### Calculated net spin moment per atom, degree of spin polarisation near the Fermi level and density of states near the Fermi level of crystals of space group R3

For 9 crystals of space group R3, this entry gives net spin moment per atom, degree of spin polarisation near the Fermi level and density of states near the Fermi level as obtained from PBEsol calculations in Quantum ESPRESSO 7.5. As with all calculations of this kind, the results do not show whether each crystal can be made, and some exist only on paper.

| crystal | net moment per atom (μB) | degree of spin polarisation (%) | DOS within 0.2 eV of the Fermi level (states/eV per atom) |
|---|---|---|---|
| NiCuSn2O6 | 0.300 | 98.06 | 0.42 |
| TiAl2BiO6 | 0.100 | 99.76 | 0.53 |
| CdCuSn2O6 | 0.100 | 99.59 | 0.35 |
| ScRuBi2O6 | 0.100 | 92.77 | 0.42 |
| ScTiAl2O6 | 0.100 | 99.99 | 0.52 |
| Mn3MoGe4 | 0.774 | 10.51 | 0.68 |
| V2AlGaO6 | 0.400 | 99.94 | 0.57 |
| Ti2AlGaO6 | 0.200 | 99.88 | 0.51 |
| Al2FeRuO6 | 0.348 | 0.34 | 0.71 |

In most cases, a crystal whose net spin moment per atom is larger also has a higher density of states near the Fermi level. Against the trend, NiCuSn2O6 combines a larger net spin moment per atom than TiAl2BiO6 (0.300 μB versus 0.100 μB) with a lower density of states near the Fermi level (0.42 states/eV per atom versus 0.53 states/eV per atom). The density of states near the Fermi level ranges from 0.35 states/eV per atom for CdCuSn2O6 to 0.71 states/eV per atom for Al2FeRuO6.